Results for crystals that contain sulfur: net spin moment per atom and volume per atom

In this round I calculated net spin moment per atom and volume per atom for 9 crystals that contain sulfur using GPAW with PBE+D3(BJ), and I list the values here. The mean atomic mass column is taken from the formulas and not from any of the runs.

| crystal | structure | net moment per atom (μB) | volume per atom (Å³) | mean atomic mass (u) |
|---|---|---|---|---|
| VGaSe2S2 | P-4m2 | 0.2 | 23.61 | 57.1 |
| VSn2S6 | C2/m | 0.1 | 20.65 | 53.4 |
| Zr3VS8 | P2/m | 0.1 | 20.35 | 48.4 |
| FeSbS4 | Cm | 0.0 | 19.08 | 51.0 |
| ZrVS4 | P-6m2 | 0.1 | 19.01 | 45.1 |
| NbVSe2S2 | P3m1 | 0.2 | 18.95 | 61.0 |
| Ti2ReMoS8 | P3m1 | 0.0 | 17.68 | 52.9 |
| TaV2MoS8 | P-6m2 | 0.2 | 17.39 | 52.9 |
| VReS4 | P-3m1 | 0.1 | 16.45 | 60.9 |

VGaSe2S2 comes out with the largest volume per atom in the table, 23.61 Å³, while the smallest volume per atom, 16.45 Å³, belongs to VReS4. I see no clear relation between mean atomic mass and volume per atom in this table.